Computed formation energy and density of crystals of space group P1

Using VASP 6.6.1 and PBE, we determined the formation energy and density of 7 crystals of space group P1. The table summarizes these results.

| crystal | formation energy (eV/atom) | density (g/cm³) |
|---|---|---|
| HfW3O8 | -2.021 | 11.013 |
| Nb8As5P3 | -0.806 | 7.369 |
| LuYNb2O8 | -3.134 | 6.650 |
| Zn4SiGe2SnN8 | -0.266 | 5.782 |
| Sc2AlIn3N6 | -0.704 | 5.188 |
| AlGa3Sb2As2 | -0.234 | 4.861 |
| Mg3In3SiGe | 0.035 | 4.570 |

In general, a higher formation energy went together with a lower density, although not in every case. The comparison of HfW3O8 with LuYNb2O8 ran counter to this: a formation energy of -2.021 eV/atom against -3.134 eV/atom came with a density of 11.013 g/cm³ against 6.650 g/cm³, so the density of HfW3O8 was higher. Of the crystals listed, HfW3O8 had the highest density (11.013 g/cm³) and Mg3In3SiGe the lowest (4.570 g/cm³).